Overview of maximum gap near the Fermi level and maximum atomic spin moment for point defects in crystals that contain chlorine

The table below gives the maximum gap near the Fermi level and maximum atomic spin moment of 12 point defects in crystals that contain chlorine, all calculated with PBE+D3(BJ) in the unnamed plane-wave code.

```
crystal    crystal structure                                                               defect  max. gap near the Fermi level (eV)  max. spin moment of an atom (μB)
CaCl2                    R3m                              far pair of S dopants, cell of 48 atoms                                3.75                             0.612
MgZnCl4                 C2/m  In-doped, +1.6% biaxial strain in the (100) plane, cell of 36 atoms                                2.68                             0.311
Cd2BrCl3                P3m1                                            O-doped, cell of 24 atoms                                2.58                             0.789
ScCl3                    R-3  S-doped, +1.5% biaxial strain in the (0001) plane, cell of 32 atoms                                2.28                             0.590
CdCl2                  P-4m2                                           In-doped, cell of 24 atoms                                2.14                             0.218
ZrPCl                   P3m1  O-doped, +2.4% biaxial strain in the (0001) plane, cell of 27 atoms                                1.56                             0.089
HfNCl                   R-3m                      25% O, +1.6% biaxial strain in the (0001) plane                                1.48                             0.352
Al2PBrCl2               P2/m                                           Zr-doped, cell of 24 atoms                                1.25                             0.388
CuHClF                   R3m   Co-doped, −1% biaxial strain in the (0001) plane, cell of 32 atoms                                0.69                             1.829
VBrCl                     Cm                                         Br vacancy, cell of 35 atoms                                0.67                             2.416
Ir2Br3Cl3                 Pm                                            S-doped, cell of 32 atoms                                0.59                             0.298
Nb2Br5Cl3                 Cm                                         Nb vacancy, cell of 29 atoms                                0.52                             0.446
```

The maximum gap near the Fermi level and the maximum atomic spin moment seem to vary quite independently of each other in these crystals. Split the table into the 5 crystals that contain bromine and the rest, and the mean maximum gap near the Fermi level is 1.12 eV in the first group and 2.08 eV in the second. The maximum gap near the Fermi level ranges from 0.52 eV for the Nb vacancy in Nb2Br5Cl3 up to 3.75 eV for CaCl2 (far pair of S dopants).